# A comparison of minimum direct gaps among crystals that contain sulfur

For 7 crystals that contain sulfur, the minimum direct gaps were calculated with HSE06 using VASP, and the results are collected in the following table. The crystal structures used here had been relaxed beforehand with PBEsol. The mean atomic mass given in the table is not a calculated result but follows directly from the chemical formula.

| crystal | minimum direct gap (eV) | mean atomic mass (u) |
|---|---|---|
| Au2S (Pn-3m) | 2.933 | 142 |
| ZnHg3Se2S2 (P3m1) | 0.440 | 111 |
| SnSeS (I4_1md) | 1.391 | 77 |
| ZnCdSeS (P3m1) | 1.735 | 72 |
| NaYS2 (R-3m) | 4.159 | 44 |
| Mg3ZnS4 (R-3m) | 3.241 | 33 |
| MgS (NiAs type) | 4.737 | 28 |

Of the crystals listed, MgS has the largest minimum direct gap (4.737 eV), while the smallest minimum direct gap belongs to ZnHg3Se2S2 (0.440 eV). On the whole, the minimum direct gap runs against the mean atomic mass, with crystals of higher mean atomic mass mostly showing a smaller minimum direct gap. Comparing Au2S with SnSeS shows a departure from the tendency: Au2S has the higher mean atomic mass (142 u versus 77 u) but the larger minimum direct gap (2.933 eV versus 1.391 eV). For the 3 crystals that contain selenium, the minimum direct gap averages 1.189 eV. The remaining entries average 3.768 eV.